For 10 point defects in crystals that contain oxygen, the table gives the change in volume per atom, maximum gap near the Fermi level and substitution energy as SOGGA calculations in VASP yield them.

```
crystal    crystal structure                      defect  change in volume (%)  max. gap near the Fermi level (eV)  substitution energy (eV)
Bi2SeO2               I4/mmm  Au-doped, cell of 25 atoms                   4.7                                0.52                     2.908
Zn4GeSnO8              F-43m  Cd-doped, cell of 28 atoms                   2.5                                0.74                     1.057
GeO2                P4_2/mnm  Pb-doped, cell of 24 atoms                   6.0                                0.95                     3.913
CaV2O6                  C2/m  Se-doped, cell of 54 atoms                   3.2                                1.69                     3.274
SrTiO3                I4/mcm  As-doped, cell of 40 atoms                  -0.7                                2.09                     6.326
MgO2                    Pa-3   B-doped, cell of 48 atoms                   1.7                                2.11                     3.624
CuScO2              P6_3/mmc  Hf-doped, cell of 32 atoms                   0.5                                2.17                     1.499
ZrO2                  P2_1/c  Ni-doped, cell of 24 atoms                  -2.0                                2.36                    10.124
MgMoO4                  P2/c  Ta-doped, cell of 24 atoms                   1.4                                2.59                    -0.590
HfSiO4              I4_1/amd  Pd-doped, cell of 48 atoms                  -0.1                                3.58                    12.655
```

On the whole, the maximum gap near the Fermi level falls as the change in volume per atom rises: where the change in volume per atom is larger, the maximum gap near the Fermi level is mostly smaller. One exception involves Ta-doped MgMoO4 and As-doped SrTiO3. Although Ta-doped MgMoO4 has the larger change in volume per atom, with 1.4 % against -0.7 %, its maximum gap near the Fermi level of 2.59 eV is larger than that of As-doped SrTiO3, 2.09 eV. Pb-doped GeO2 has the largest change in volume per atom in the table, 6.0 %, and Ni-doped ZrO2 the smallest, -2.0 %. These energies describe neutral defects, for atoms exchanged with the pure elements.